## Point defects in crystals that contain manganese: calculated maximum gap near the Fermi level and maximum atomic spin moment

The following table gathers calculated values of the maximum gap near the Fermi level and maximum atomic spin moment for 6 point defects in crystals that contain manganese. All of them come from LDA calculations carried out in SIESTA. The crystal structures had been relaxed beforehand with PBEsol.

| crystal | crystal structure | defect | max. gap near the Fermi level (eV) | max. spin moment of an atom (μB) |
|---|---|---|---|---|
| MnCdTe2 | Cm | Te vacancy (next to 3 Cd and 1 Mn), cell of 31 atoms | 0.50 | 4.538 |
| MgMnS3 | R-3 | Cr-doped, cell of 30 atoms | 0.33 | 2.485 |
| MnZnS2 | P3m1 | Sn-doped, cell of 36 atoms | 0.24 | 4.447 |
| MnZnAl4Te8 | C2 | Li interstitial, cell of 29 atoms | 0.44 | 4.180 |
| CsKMnH6 | F-43m | Cr-doped, cell of 36 atoms | 1.87 | 2.856 |
| MnNiF4 | Cmmm | Bi-doped, cell of 24 atoms | 0.43 | 4.539 |

In this set, no crystal exceeds Bi-doped MnNiF4 in maximum atomic spin moment (4.539 μB), and none falls below Cr-doped MgMnS3 (2.485 μB). In this table, the maximum gap near the Fermi level and the maximum atomic spin moment show no clear relation to each other.